### Calculated ionisation energy, electron affinity and band gap of films with (100) faces

For 7 films with (100) faces, the ionisation energy, electron affinity and band gap were computed with PBE, using CP2K. The results are given in the table. The crystal structures had been relaxed with PBEsol before these calculations.

| crystal | crystal structure | film | ionisation energy (eV) | electron affinity (eV) | band gap (eV) |
|---|---|---|---|---|---|
| AlPO4(100) | I-4 | 10.1 Å | 8.34 | 4.402 | 3.94 |
| HfTiO4(100) | P2_1 | 4.9 Å | 7.37 | 4.620 | 2.75 |
| TiO2(100) | Pbcn | 9.1 Å | 7.75 | 5.341 | 2.40 |
| TaNO(100) | C2/m | 12.4 Å | 6.92 | 4.603 | 2.32 |
| BaSrTiO4(100) | I4mm | 9.8 Å | 3.70 | 1.978 | 1.73 |
| Ca4SbAsO(100) | I4mm | 4.6 Å | 2.71 | 1.547 | 1.16 |
| Sc2GeTe2Se2(100) | Imm2 | 11.2 Å | 4.63 | 4.183 | 0.44 |

The ionisation energy and the band gap tend to go together in this table: a higher ionisation energy usually comes with a larger band gap. The trend does not hold for TiO2(100) and HfTiO4(100). The ionisation energy is 7.75 eV for TiO2(100) and 7.37 eV for HfTiO4(100), while the band gap is 2.40 eV and 2.75 eV respectively, so the band gap of TiO2(100) is smaller. The band gap is largest for AlPO4(100) (3.94 eV) and smallest for Sc2GeTe2Se2(100) (0.44 eV).